Scope: 6 crystals that contain niobium. Quantities: maximum zone-centre phonon frequency without LO shift, formation energy and volume per atom. Method: PET-MAD-S 1.6, run in UPET 0.3.1.

| crystal | max. phonon at Γ, no LO shift (cm⁻¹) | formation energy (eV/atom) | volume per atom (Å³) |
|---|---|---|---|
| HfNb (Cm) | 189.67 | 0.0710 | 20.20 |
| Zr2HfNbSi4 (Pmmm) | 346.08 | -0.4580 | 17.49 |
| Ti2NbWSi4 (Pmm2) | 415.03 | -0.3019 | 15.08 |
| Zr2HfNb2N5 (Cm) | 544.10 | -1.6509 | 11.61 |
| Ta5NbC6 (P-3m1) | 624.10 | -0.7269 | 11.13 |
| Nb2Al2CN3 (Cmmm) | 762.55 | -0.8749 | 9.93 |

The crystal ranked first in volume per atom is last in maximum zone-centre phonon frequency without LO shift, and so on through the whole table without exception. The maximum zone-centre phonon frequency without LO shift is highest for Nb2Al2CN3, at 762.55 cm⁻¹, and lowest for HfNb, at 189.67 cm⁻¹. Mean maximum zone-centre phonon frequency without LO shift: 359.95 cm⁻¹ for the 3 crystals that contain hafnium, 600.56 cm⁻¹ for the rest.